Ionisation energy, surface energy, mean nearest-neighbour distance and band gap of films with (11-20) faces

Calculated ionisation energy, surface energy, mean nearest-neighbour distance and band gap for 9 films with (11-20) faces follow. Method: PBE+D3(BJ), program: CP2K.

| crystal | crystal structure | film | ionisation energy (eV) | surface energy (J/m²) | mean nearest-neighbour distance (Å) | band gap (eV) |
|---|---|---|---|---|---|---|
| InN(11-20) | wurtzite | 7.1 Å | 5.4 | 1.530 | 2.13 | 0.546 |
| GeSnPbC(11-20) | R3m | 4.1 Å | 4.7 | 0.695 | 2.29 | 0.551 |
| NaLaO2(11-20) | R-3m | 5.4 Å | 3.3 | 1.468 | 2.34 | 1.732 |
| ZnCdSeS(11-20) | R3m | 8.1 Å | 5.9 | 0.529 | 2.39 | 1.770 |
| AlGaBiAs(11-20) | R3m | 8.6 Å | 4.5 | 0.545 | 2.54 | 0.658 |
| GaAlSb2(11-20) | R3m | 4.4 Å | 4.9 | 0.602 | 2.64 | 1.143 |
| AlGaInSb3(11-20) | P3m1 | 4.4 Å | 4.8 | 0.527 | 2.68 | 1.098 |
| CaCdAsBr(11-20) | P-6m2 | 9.6 Å | 4.5 | 0.190 | 2.73 | 1.480 |
| RbLuSe2(11-20) | R-3m | 4.2 Å | 5.0 | 0.520 | 2.90 | 2.454 |

Sorting by band gap gives no recognisable pattern in ionisation energy. ZnCdSeS(11-20) has the highest ionisation energy, 5.9 eV. NaLaO2(11-20) has the lowest, 3.3 eV.